### Calculated elastic constant C11 and bulk modulus for crystals of two elements

The table below lists the elastic constant C11 and bulk modulus of 8 crystals of two elements, all calculated with PBEsol in the unnamed code.

\begin{tabular}{lrrr}
\hline
crystal & structure & C11 (GPa) & bulk modulus (GPa) \\
\hline
AlPd7 & Fm-3m & 248.1 & 199.2 \\
CoCu2 & I4/mmm & 315.4 & 187.4 \\
SiC4 & R-3m & 652.7 & 300.8 \\
PtRu2 & CdI2 type & 596.7 & 314.7 \\
Ti3Cu & Pm-3n & 236.9 & 132.7 \\
GdBi & rock salt & 141.8 & 56.0 \\
Ti5Ir3 & P4/mmm & 239.8 & 205.2 \\
FeSn & CsCl type & 262.5 & 162.4 \\
\hline
\end{tabular}

Broadly speaking, crystals whose elastic constant C11 is higher mostly have a higher bulk modulus too. This does not hold for CoCu2 and Ti5Ir3. The elastic constant C11 of CoCu2 is higher (315.4 GPa against 239.8 GPa), but its bulk modulus of 187.4 GPa is lower than the 205.2 GPa of Ti5Ir3.